# Calculated transverse speed of sound, shear modulus and Poisson's ratio of crystals that contain boron

For 6 crystals that contain boron, the transverse speed of sound, shear modulus and Poisson's ratio given below were calculated with PET-OMat-S using UPET 0.3.1.

<table>
<tr><th>crystal</th><th>structure</th><th>transverse speed of sound (km/s)</th><th>shear modulus (GPa)</th><th>Poisson's ratio</th></tr>
<tr><td>ZrB</td><td>rock salt</td><td>3.081</td><td>54</td><td>0.348</td></tr>
<tr><td>CoNi2B3</td><td>Amm2</td><td>3.980</td><td>115</td><td>0.314</td></tr>
<tr><td>CoNi3B4</td><td>Pm</td><td>3.924</td><td>112</td><td>0.317</td></tr>
<tr><td>FeReB8</td><td>C2/m</td><td>5.210</td><td>188</td><td>0.216</td></tr>
<tr><td>RuB2</td><td>Fddd</td><td>4.860</td><td>179</td><td>0.245</td></tr>
<tr><td>MnFeB</td><td>P4/nbm</td><td>4.055</td><td>125</td><td>0.208</td></tr>
</table>

A higher Poisson's ratio tends to go with a lower transverse speed of sound. The tendency does not hold for FeReB8 and MnFeB: the Poisson's ratio of FeReB8 is higher (0.216 against 0.208), while its transverse speed of sound is higher (5.210 km/s against 4.055 km/s). Among these crystals the Poisson's ratio is highest for ZrB (0.348) and lowest for MnFeB (0.208).